## Calculated mean nearest-neighbour distance and surface energy for films with (0001) faces

Below are the mean nearest-neighbour distance and surface energy of 7 films with (0001) faces, all calculated with CHGNet 0.3.0+D3(BJ) using the chgnet package.

| crystal | crystal structure | film | mean nearest-neighbour distance (Å) | surface energy (J/m²) |
|---|---|---|---|---|
| Si3N4(0001) | P6_3/m | 7.3 Å | 1.687 | 2.7 |
| Ge3N4(0001) | P6_3/m | 6.2 Å | 1.804 | 1.6 |
| In2O3(0001) | R-3c | 7.4 Å | 2.087 | 1.1 |
| Ga2O3(0001) | R-3c | 4.5 Å | 1.839 | 0.9 |
| LiNbO3(0001) | R-3 | 14.2 Å | 1.929 | 0.5 |
| Te(0001) | P3_121 | 6.0 Å | 2.975 | 0.4 |
| Ga2Se3(0001) | P6_122 | 6.4 Å | 2.413 | 0.2 |

- The mean nearest-neighbour distance and the surface energy tend to move in opposite directions in this set.
- In2O3(0001) does not follow this: its mean nearest-neighbour distance is larger than that of Ga2O3(0001) (2.087 Å against 1.839 Å), yet its surface energy is higher (1.1 J/m² against 0.9 J/m²).
- Of the crystals in the table, Si3N4(0001) has the highest surface energy, at 2.7 J/m², and Ga2Se3(0001) has the lowest surface energy, at 0.2 J/m².